### Calculated longitudinal speed of sound, elastic constant C13 and bulk modulus of crystals that contain nitrogen

The following table summarizes the longitudinal speed of sound, elastic constant C13 and bulk modulus of 11 crystals that contain nitrogen, as calculated with UPET at the PET-OMat-S level. The values of the mean atomic mass follow from the formula of each crystal and are not computed quantities.

| crystal | structure | longitudinal speed of sound (km/s) | mean atomic mass (u) | C13 (GPa) | bulk modulus (GPa) |
|---|---|---|---|---|---|
| InBSbN | R3m | 4.80 | 65 | 35.9 | 82.94 |
| HgSnN2 | P3m1 | 4.10 | 87 | 62.0 | 97.50 |
| ZrHf3Al4N8 | P-3m1 | 7.30 | 53 | 62.9 | 233.65 |
| EuSnN2 | P3m1 | 4.01 | 75 | 70.1 | 83.13 |
| AlGa5N6 | R3 | 7.68 | 38 | 73.0 | 171.57 |
| Al2GaInN4 | P-42m | 7.64 | 37 | 125.5 | 164.54 |
| Ti2NbN3 | I4/mmm | 8.48 | 38 | 139.8 | 272.94 |
| AlInB2N4 | P-4m2 | 9.02 | 27 | 152.2 | 224.34 |
| Ga3B2N5 | I-4m2 | 8.70 | 30 | 156.0 | 225.25 |
| TiMoCN | R3m | 8.07 | 42 | 182.9 | 271.67 |
| Nb5VN6 | P-6m2 | 8.20 | 50 | 189.1 | 316.78 |

Of all entries, Nb5VN6 shows the highest elastic constant C13 (189.1 GPa) and InBSbN the lowest (35.9 GPa). In most cases, the elastic constant C13 is higher where the longitudinal speed of sound is higher. This tendency does not hold for AlInB2N4 and Nb5VN6. Although AlInB2N4 has the higher longitudinal speed of sound of the two (9.02 km/s against 8.20 km/s), its elastic constant C13, 152.2 GPa, is lower than that of Nb5VN6, 189.1 GPa. A further exception is found for InBSbN and EuSnN2. Although the longitudinal speed of sound of InBSbN is higher (4.80 km/s against 4.01 km/s), its elastic constant C13 is lower (35.9 GPa against 70.1 GPa).